Basal-plane Drude plasma energy, density of states near the Fermi level and basal-plane product of resistivity and mean free path across crystals of space group P4mm that contain ruthenium

The table lists basal-plane Drude plasma energy, density of states near the Fermi level and basal-plane product of resistivity and mean free path for 11 crystals of space group P4mm that contain ruthenium, calculated with r2SCAN in VASP.

```
crystal   basal-plane Drude plasma energy (eV)  DOS within 0.2 eV of the Fermi level (states/eV per atom)  basal-plane product of resistivity and mean free path (×10⁻¹⁶ Ω m²)
AlRhRuW                                  6.221                                                      0.579                                                                7.576
IrRuSiGe                                 6.114                                                      0.426                                                               10.589
VIrRuGe                                  5.869                                                      0.769                                                                7.494
TiIrRuW                                  5.121                                                      0.880                                                                7.499
NbAlRhRu                                 5.060                                                      0.599                                                               10.339
NbGaRhRu                                 4.939                                                      0.639                                                               10.347
TaAlRhRu                                 4.868                                                      0.545                                                               11.558
TaCuRhRu                                 4.237                                                      0.415                                                               13.205
TiCuRuW                                  4.174                                                      0.401                                                               13.004
Ta2CuRu                                  4.120                                                      0.424                                                               13.990
Ti2CuRu                                  3.793                                                      0.899                                                               11.176
```

The density of states near the Fermi level is highest for Ti2CuRu, at 0.899 states/eV per atom, and lowest for TiCuRuW, at 0.401 states/eV per atom. A higher density of states near the Fermi level generally goes with a smaller basal-plane product of resistivity and mean free path in this set. Ti2CuRu departs from this. Its density of states near the Fermi level is higher than that of AlRhRuW (0.899 states/eV per atom against 0.579 states/eV per atom), yet its basal-plane product of resistivity and mean free path is larger (11.176 ×10⁻¹⁶ Ω m² against 7.576 ×10⁻¹⁶ Ω m²). The density of states near the Fermi level of IrRuSiGe (0.426 states/eV per atom) is close to that of Ta2CuRu (0.424 states/eV per atom), yet their basal-plane product of resistivity and mean free path differs clearly, 10.589 ×10⁻¹⁶ Ω m² against 13.990 ×10⁻¹⁶ Ω m².